Calculations with PBEsol in the unnamed code were carried out for 9 crystals of space group P4/mmm, and the resulting volume per atom and maximum zone-centre phonon frequency without LO shift are collected in the table.

```
crystal   volume per atom (Å³)  max. phonon at Γ, no LO shift (cm⁻¹)
K2BrCl                    32.9                                141.54
TaNbN2                    10.5                                493.31
Al3NiCu2                  12.5                                351.34
KNaTa2O6                  12.5                                871.84
AlCoAg2                   14.2                                273.65
Li3Sb                     17.9                                368.70
NbVC2                     10.0                                679.15
TaAl4W                    15.6                                343.32
NbAl2Ir                   15.0                                369.65
```

A larger volume per atom mostly goes together with a lower maximum zone-centre phonon frequency without LO shift in this table. A counterexample is given by Li3Sb and AlCoAg2. Although Li3Sb has the larger volume per atom (17.9 Å³ against 14.2 Å³), a higher maximum zone-centre phonon frequency without LO shift is obtained for it (368.70 cm⁻¹ against 273.65 cm⁻¹).